The table below gives the maximum zone-centre phonon frequency without LO shift, mean nearest-neighbour distance, minimum optical phonon frequency and formation energy of 14 crystals with the Heusler structure, calculated with PBEsol in SIESTA.

| crystal | max. phonon at Γ, no LO shift (cm⁻¹) | mean nearest-neighbour distance (Å) | min. optical phonon at Γ (cm⁻¹) | formation energy (eV/atom) |
|---|---|---|---|---|
| ScAuPb2 | 144.4 | 3.1161 | 58.9 | -0.07 |
| InNi2Sn | 159.5 | 2.7134 | 108.7 | -0.03 |
| TiHgPt2 | 163.2 | 2.7614 | 91.0 | -0.69 |
| LiIn2Bi | 166.5 | 3.2552 | 80.3 | -0.12 |
| NiCu2Bi | 174.6 | 2.6892 | 104.9 | 0.40 |
| TiNbRu2 | 221.8 | 2.6862 | 177.5 | -0.47 |
| AlCu2Au | 260.0 | 2.6101 | 169.7 | -0.19 |
| ScZn2Ni | 298.2 | 2.6202 | 166.1 | -0.34 |
| NaLi2Sb | 303.2 | 2.9398 | 142.7 | -0.61 |
| Li2MgPb | 336.4 | 2.9323 | 143.3 | -0.30 |
| Li2MgIn | 348.4 | 2.8828 | 153.0 | -0.26 |
| NaLi2As | 359.2 | 2.7711 | 165.1 | -0.63 |
| NaLi2P | 376.5 | 2.7020 | 196.8 | -0.58 |
| Li2TiAl | 476.2 | 2.6690 | 244.8 | 0.09 |

The values of mean nearest-neighbour distance span the interval between AlCu2Au, with 2.6101 Å, and LiIn2Bi, with 3.2552 Å. There is a general tendency for a higher minimum optical phonon frequency to be accompanied by a smaller mean nearest-neighbour distance. The tendency does not hold for Li2MgIn and NiCu2Bi. Here the crystal with the higher minimum optical phonon frequency, Li2MgIn (153.0 cm⁻¹ against 104.9 cm⁻¹), has the larger mean nearest-neighbour distance (2.8828 Å against 2.6892 Å). In the series NaLi2P 2.7020 Å, NaLi2As 2.7711 Å, NaLi2Sb 2.9398 Å, the mean nearest-neighbour distance rises at each step down the group.